Using the unnamed code with PBEsol, I obtained gap between filled and empty levels and maximum shift of a host atom for 9 point defects in crystals that contain nickel. These are listed in the table.

```
crystal    crystal structure                                               defect  gap between filled and empty levels (eV)  max. shift of a host atom (Å)
HfNiGe          half-Heusler                         Ge vacancy, cell of 23 atoms                                     0.000                          0.067
ScNiSb          half-Heusler                  Sc-on-Ni antisite, cell of 24 atoms                                     0.000                          0.258
TiNiO3                   R-3                         Ti vacancy, cell of 39 atoms                                     0.000                          0.247
Na2AlNiF7               Imma                         Ni vacancy, cell of 43 atoms                                     0.000                          0.437
MnNiHO3               Cmc2_1                         Mn vacancy, cell of 23 atoms                                     0.019                          0.264
MgNiO3                   R-3                          O vacancy, cell of 39 atoms                                     0.277                          0.203
NiSb2O4             P4_2/mbc                         Ni vacancy, cell of 27 atoms                                     0.350                          0.564
MnNiF4                  Cmmm  F vacancy (next to 1 Mn and 2 Ni), cell of 23 atoms                                     0.466                          0.105
ZnNi3O4                 R-3m  O vacancy (next to 4 Ni and 2 Zn), cell of 31 atoms                                     0.539                          0.228
```

Within this set, the maximum shift of a host atom does not follow the gap between filled and empty levels in any recognizable manner. I find the largest maximum shift of a host atom for the Ni vacancy in NiSb2O4 (0.564 Å) and the smallest for the Ge vacancy in HfNiGe (0.067 Å).